Surface energy and mean nearest-neighbour distance of films with (010) faces

This table reports calculated surface energy and mean nearest-neighbour distance for 12 films with (010) faces. The calculations used MACE-MPA-0 in MACE.

```
crystal	crystal structure	film	surface energy (J/m²)	mean nearest-neighbour distance (Å)
GaInN2(010)	R-3m	4.8 Å	1.386	2.1075
FeSb2(010)	Pnnm	16.3 Å	0.883	2.5413
TaNbP2(010)	Pmm2	14.9 Å	2.365	2.4875
ZnSiN2(010)	Pna2_1	15.6 Å	2.052	1.8082
Li2CuO2(010)	Immm	3.7 Å	0.665	1.9115
AlNiCu(010)	Cm	6.8 Å	1.726	2.4365
Zr2HfN3(010)	C2/m	14.4 Å	2.513	2.2220
CoCuSi2(010)	Pmc2_1	5.6 Å	1.392	2.2929
GeSnO4(010)	P2_1/c	7.0 Å	0.957	1.9023
ScCoSi(010)	Pnma	6.0 Å	1.968	2.3892
CaZrSi2(010)	Amm2	10.2 Å	1.364	2.6376
NiPtSi2(010)	Pmn2_1	10.7 Å	1.665	2.3487
```

The table reveals no consistent connection between mean nearest-neighbour distance and surface energy.